**Calculated formation energy, effective hole mass, volume per atom and maximum zone-centre phonon frequency without LO shift for crystals of three elements**

Listed here are 20 crystals of three elements with their formation energy, effective hole mass, volume per atom and maximum zone-centre phonon frequency without LO shift, as calculated with PBEsol in VASP.

```
crystal          structure  formation energy (eV/atom)  hole mass (mₑ)  volume per atom (Å³)  max. phonon at Γ, no LO shift (cm⁻¹)
LuTaO4                  Pc                      -3.285           2.453                  12.0                                813.95
NaNbO3                P4mm                      -2.593           1.593                  12.3                                643.70
GeSn3O8               P2/m                      -1.747           1.438                  11.5                                755.75
SrMoS4              I4_1/a                      -0.930           1.135                  25.1                                488.86
ZrSnO3                 R3m                      -2.566           0.882                  14.5                                583.98
B2PN                 I-42d                      -0.516           0.806                   8.5                                924.00
LiScS2               P-6m2                      -1.631           0.715                  20.4                                334.30
HfSi3C4                R3m                      -0.115           0.676                  11.6                                872.94
Al2CdS4             spinel                      -1.004           0.653                  19.2                                432.00
Al2CO                 R-3m                      -1.317           0.619                  10.0                                759.28
Ba3GeS4              Pm-3m                      -1.492           0.534                  29.7                                212.64
Na4HgSb2              R-3m                      -0.338           0.497                  33.2                                190.14
MgGeO2                R-3m                      -1.699           0.488                  11.2                                486.83
Si4GeC5                I-4                      -0.145           0.468                  10.6                                843.42
Zn2BeS3               P3m1                      -0.867           0.429                  17.6                                586.39
CsAu3S2              P-3m1                      -0.458           0.427                  28.5                                340.72
TiSnO3    cubic perovskite                      -2.316           0.335                  11.9                                498.57
Ba3PbS4              Pm-3m                      -1.693           0.229                  30.7                                195.21
CaP2C                 R-3m                       0.031           0.210                  26.3                               1283.29
ScGaAs2               P3m1                      -0.519           0.192                  25.2                                291.76
```

I see a general tendency for the volume per atom to be smaller in crystals whose maximum zone-centre phonon frequency without LO shift is higher. The volume per atom of CaP2C is larger than that of MgGeO2 (26.3 Å³ against 11.2 Å³), even though CaP2C has the higher maximum zone-centre phonon frequency without LO shift (1283.29 cm⁻¹ against 486.83 cm⁻¹). A near match in maximum zone-centre phonon frequency without LO shift (488.86 cm⁻¹ for SrMoS4, 486.83 cm⁻¹ for MgGeO2) does not bring a match in volume per atom, which is 25.1 Å³ and 11.2 Å³ respectively. A mean maximum zone-centre phonon frequency without LO shift of 939.73 cm⁻¹ for the 4 crystals that contain carbon stands against a mean of 486.18 cm⁻¹ for all others.